Calculations with PBE in GPAW 26.7.0 gave the band gaps shown here. The set covers 6 crystals that contain zirconium. Before these calculations, the geometries were relaxed with PBEsol. Mean atomic mass is a property of the formula, not an output of the calculations.

| crystal | structure | band gap (eV) | mean atomic mass (u) |
|---|---|---|---|
| ZrHf3C2N2 | Pm | 0.0 | 84.8 |
| ZrHf2CN2 | I4/mmm | 0.0 | 81.4 |
| Zr3HfC4 | Pm-3m | 0.0 | 62.5 |
| ZrSnPb2O6 | P4mm | 2.3 | 72.0 |
| ZrHfTiGeO8 | I-4 | 3.2 | 43.2 |
| Li2ZrSiO5 | P4/nmm | 4.8 | 23.7 |

Among the 3 crystals that contain oxygen, the mean band gap is 3.4 eV. Among the others it is 0.0 eV. A larger band gap usually goes with a lower mean atomic mass in this table. Not all pairs follow the trend. ZrSnPb2O6 has a larger band gap than Zr3HfC4 (2.3 eV vs. 0.0 eV). Its mean atomic mass is higher, though: 72.0 u vs. 62.5 u. These results say nothing about whether each crystal can be made. Some of the crystals are only known on paper.